## Maximum gap near the Fermi level and substitution energy of carbon-doped crystals

We use CP2K with PBE to calculate the maximum gap near the Fermi level and substitution energy of 14 carbon-doped crystals. The table shows the results.

| crystal | crystal structure | defect | max. gap near the Fermi level (eV) | substitution energy (eV) |
|---|---|---|---|---|
| Al3GaSb2P2 | P-4m2 | C-doped, cell of 32 atoms | 0.39 | 2.203 |
| Sn3N4 | P31c | C-doped, cell of 28 atoms | 0.40 | 2.580 |
| B4PN3 | Cm | C-doped, cell of 32 atoms | 0.49 | 1.075 |
| Si7Ge3 | Imm2 | C-doped, cell of 30 atoms | 0.53 | 1.272 |
| Si5Ge | P-3m1 | C-doped, cell of 36 atoms | 0.56 | 1.126 |
| Hf2SN2 | P6_3/mmc | C-doped, cell of 30 atoms | 0.75 | 4.091 |
| ScGa2N3 | P6_3mc | C-doped, cell of 48 atoms | 1.15 | 3.321 |
| Si3Ge3N8 | R3 | C-doped, cell of 28 atoms | 1.24 | 2.413 |
| Sc4In3N7 | C2/m | C-doped, cell of 28 atoms | 1.24 | 3.409 |
| ScGaN2 | R-3m | C-doped, cell of 28 atoms | 1.27 | 3.366 |
| AlB2N3 | Imm2 | C-doped, cell of 30 atoms | 1.49 | 3.721 |
| Al2GaN3 | P3m1 | C-doped, cell of 48 atoms | 2.57 | 3.684 |
| Al5GaN6 | Cm | C-doped, cell of 36 atoms | 2.84 | 4.509 |
| BN | wurtzite | C-doped, cell of 36 atoms | 4.73 | 4.165 |

As a rule, the table shows a higher substitution energy for crystals whose maximum gap near the Fermi level is larger. C-doped ScGaN2 does not follow this trend. Its maximum gap near the Fermi level is larger than that of C-doped Hf2SN2 (1.27 eV against 0.75 eV), but its substitution energy is lower (3.366 eV against 4.091 eV).

The same happens with C-doped Si5Ge and C-doped Sn3N4. C-doped Si5Ge has the larger maximum gap near the Fermi level, at 0.56 eV compared with 0.40 eV for C-doped Sn3N4, but its substitution energy is lower, at 1.126 eV against 2.580 eV. The largest maximum gap near the Fermi level we find is that of C-doped BN, 4.73 eV, and the smallest maximum gap near the Fermi level is that of C-doped Al3GaSb2P2, 0.39 eV. All defects here are neutral. Their energies refer to atoms exchanged with the pure elements.